A table of interlayer binding energy, layer spacing and mean nearest-neighbour distance for sheets that contain antimony

Using UPET 0.3.1 at the PET-OMat-S+D3(BJ) level, the interlayer binding energy, layer spacing and mean nearest-neighbour distance were worked out for 6 sheets that contain antimony, as the table shows.

| crystal | form | binding energy of the two layers (J/m²) | layer spacing (Å) | mean nearest-neighbour distance (Å) |
|---|---|---|---|---|
| BiSbSe3 | parallel, Se over a deeper Se | 0.3630 | 9.497 | 2.8600 |
| Sb2Te2Se | parallel, Se over a deeper Te | 0.3855 | 9.783 | 2.9510 |
| Sb2Se3 | turned 180°, Se over a deeper Se | 0.3558 | 9.563 | 2.8313 |
| NbSbC2 | turned 180°, Sb over C | 0.4382 | 6.903 | 2.1044 |
| InSbTeSe2 | turned 180°, Te over Se | 0.2446 | 10.362 | 2.8439 |
| BiSbTeSe2 | turned 180°, Se over Sb | 0.3367 | 9.840 | 2.9030 |

Among these crystals, InSbTeSe2 had the largest layer spacing, at 10.362 Å, and NbSbC2 the smallest, at 6.903 Å. Where the interlayer binding energy was higher, the layer spacing was usually smaller. Not every pair followed this tendency. Sb2Te2Se had the higher interlayer binding energy (0.3855 J/m² against 0.3630 J/m² for BiSbSe3), yet its layer spacing was larger: 9.783 Å against 9.497 Å. The 3 crystals that contain tellurium had a mean layer spacing of 9.995 Å, the rest one of 8.654 Å.